Calculated minimum direct gaps of crystals that contain lead

Using rev-vdW-DF2 in Quantum ESPRESSO, we calculated the minimum direct gaps of 19 crystals that contain lead, and the results are collected in the table below. The mean atomic mass in the table is not a calculated result, but follows directly from each formula.

```
crystal           mean atomic mass (u)  minimum direct gap (eV)
PbSeO3 (P2_1/m)                  66.83                      2.9
ScTaPb2O6 (Pmm2)                 73.63                      2.7
V2PbO6 (C2/m)                    45.01                      2.1
LaTaPb2O6 (Pmm2)                 83.03                      2.0
ZnPbO2 (P4/nmm)                  76.14                      1.9
ZnPbNCl (P3m1)                   80.51                      1.7
MgPbSeS (R3m)                    85.63                      1.6
CdPbO2 (C2/m)                    87.90                      1.6
Sn3PbO4 (Cm)                     78.42                      1.5
GePbI2Br2 (R-3m)                115.57                      1.4
PbSe (P6_3/mmc)                 143.09                      1.1
PbSnS2 (Pmn2_1)                  97.51                      1.1
MgPbSeS (Amm2)                   85.63                      0.9
PbSnS2 (R3m)                     97.51                      0.9
SrPbH4 (P4/nmm)                  49.81                      0.8
PbPTe3 (R-3)                    124.19                      0.5
GePbSeS (Pmn2_1)                 97.72                      0.5
Pb4TeSeS2 (Pmm2)                137.44                      0.4
Sn3Pb5TeSe7 (Pm)                129.53                      0.2
```

- The mean atomic mass and the minimum direct gap pull in opposite directions for most of these crystals, a higher mean atomic mass generally coming with a smaller minimum direct gap.
- The comparison of MgPbSeS (R3m) with SrPbH4 goes against the trend. With 85.63 u to 49.81 u, MgPbSeS (R3m) has the higher mean atomic mass, but with 1.6 eV to 0.8 eV, its minimum direct gap is the larger of the two.
- For minimum direct gap, PbSeO3 sits at the upper end of the table with 2.9 eV and Sn3Pb5TeSe7 at the lower end with 0.2 eV.